Density of states near the Fermi level and defect formation energy across point defects in crystals that contain molybdenum

Here we have 13 point defects in crystals that contain molybdenum. For each one, the density of states near the Fermi level and defect formation energy were calculated with PBEsol in Quantum ESPRESSO.

```
crystal    crystal structure                                                                         defect  DOS within 0.4 eV of the Fermi level (states/eV per atom)  defect formation energy (eV)
CoMo15                 Pm-3m                                     Mo vacancy (site 2 of 4), cell of 31 atoms                                                        0.9                         3.108
AlPtMo6                 Pm-3                                            Mo-on-Pt antisite, cell of 32 atoms                                                        0.7                         1.098
WMo3                  P4/mmm                              W-on-Mo antisite (next to 8 Mo), cell of 32 atoms                                                        0.6                         0.002
NbW3Mo3                  R3m                                                   Nb vacancy, cell of 27 atoms                                                        0.5                         4.007
TaMoS4                     –                                     Ta-on-Mo antisite, sheet, cell of 36 atoms                                                        0.5                        -0.545
VMoN2                  P-3m1                                               H interstitial, cell of 37 atoms                                                        0.5                         1.857
Nb3MoN4                P-6m2                                     N vacancy (next to 6 Nb), cell of 31 atoms                                                        0.4                         3.094
MoP                  WC type                                              Mo interstitial, cell of 37 atoms                                                        0.4                         9.039
W2MoN3                 P-6m2                                               N interstitial, cell of 25 atoms                                                        0.4                         2.647
NiMoP2                 P-3m1  Ni-on-Mo antisite, +0.8% biaxial strain in the (0001) plane, cell of 36 atoms                                                        0.3                         1.246
TiNb2MoN4               Pmm2                                                   Mo vacancy, cell of 31 atoms                                                        0.3                         0.957
W2MoSi6                 Fmmm                                             Si-on-W antisite, cell of 27 atoms                                                        0.2                         4.483
WMo2C3                 P-6m2                                               H interstitial, cell of 25 atoms                                                        0.2                         0.469
```

The density of states near the Fermi level and the defect formation energy do not track each other here. Knowing one tells you little about the other. The Mo interstitial in MoP has the highest defect formation energy here, 9.039 eV. The Ta-on-Mo antisite in TaMoS4 has the lowest, -0.545 eV. All defects are taken as neutral. The energies refer to atoms exchanged with the pure elements.